# Table of crystals of space group P-6m2 with density and volume per atom

This table covers 8 crystals of space group P-6m2. It shows the density and volume per atom of each. The values were computed with MACE-MPA-0, using MACE.

| crystal | density (g/cm³) | volume per atom (Å³) |
|---|---|---|
| NbW4C5 | 14.0 | 10.5 |
| HfTaN2 | 14.5 | 11.1 |
| Mn2CoIrGe2 | 10.3 | 13.6 |
| TiCo2Pt2Ge | 12.3 | 14.2 |
| TiAu | 11.5 | 17.6 |
| Mn4Te3Se | 6.2 | 22.9 |
| HfSiO4 | 3.2 | 23.4 |
| Tl3I2Br | 6.0 | 43.4 |

The density mostly falls as the volume per atom grows. A few crystals may break this pattern. HfTaN2 and NbW4C5 go against this tendency. HfTaN2 has the larger volume per atom, 11.1 Å³ against 10.5 Å³. Yet its density is higher, 14.5 g/cm³ against 14.0 g/cm³. The mean atomic mass of HfTaN2 is 96.9 u. For NbW4C5 it is 88.8 u. Density equals mean atomic mass divided by volume per atom. The heavier atoms outweigh the larger volume per atom of HfTaN2. This is why HfTaN2 is denser than NbW4C5. Of all crystals here, Tl3I2Br has the largest volume per atom. Its value is 43.4 Å³. The smallest volume per atom is that of NbW4C5, at 10.5 Å³.